The table lists the change in volume per atom, maximum gap near the Fermi level, maximum atomic spin moment and distance to the site's neighbours of 7 point defects in crystals that contain oxygen, calculated with revTPSS in VASP 6.6.1.

| crystal | crystal structure | defect | change in volume (%) | max. gap near the Fermi level (eV) | max. spin moment of an atom (μB) | mean distance to neighbours (Å) |
|---|---|---|---|---|---|---|
| Hf2SiSnO8 | I-4m2 | In-doped, cell of 48 atoms | 2.41 | 2.95 | 0.1 | 2.020 |
| KIO3 | P1 | 25% Si | 0.32 | 3.24 | 0.1 | 1.585 |
| ZnCdSiO4 | I2_12_12_1 | P-doped, cell of 28 atoms | 3.96 | 0.91 | 0.3 | 2.228 |
| ScBO3 | R-3c | Ge-doped, cell of 40 atoms | 2.08 | 2.48 | 0.3 | 1.832 |
| ZrO2 | Ccce | 25% N, −3.6% biaxial strain in the (110) plane | 2.63 | 1.95 | 0.5 | 2.431 |
| SrTiO3 | P4/mmm | 16.7% N, +1% biaxial strain in the (001) plane | 1.56 | 0.57 | 0.5 | 2.009 |
| CdSb2O6 | P-31m | Mo-doped, cell of 27 atoms | −0.20 | 1.89 | 0.7 | 1.980 |

KIO3 with 25% Si shows the largest maximum gap near the Fermi level, 3.24 eV. At the other end, SrTiO3 with 16.7% N has the smallest maximum gap near the Fermi level, 0.57 eV. There is a tendency for the maximum atomic spin moment to be smaller where the maximum gap near the Fermi level is larger. ZrO2 with 25% N and P-doped ZnCdSiO4 run against this tendency. ZrO2 with 25% N has the larger maximum gap near the Fermi level of the two (1.95 eV against 0.91 eV), yet its maximum atomic spin moment is larger (0.5 μB against 0.3 μB).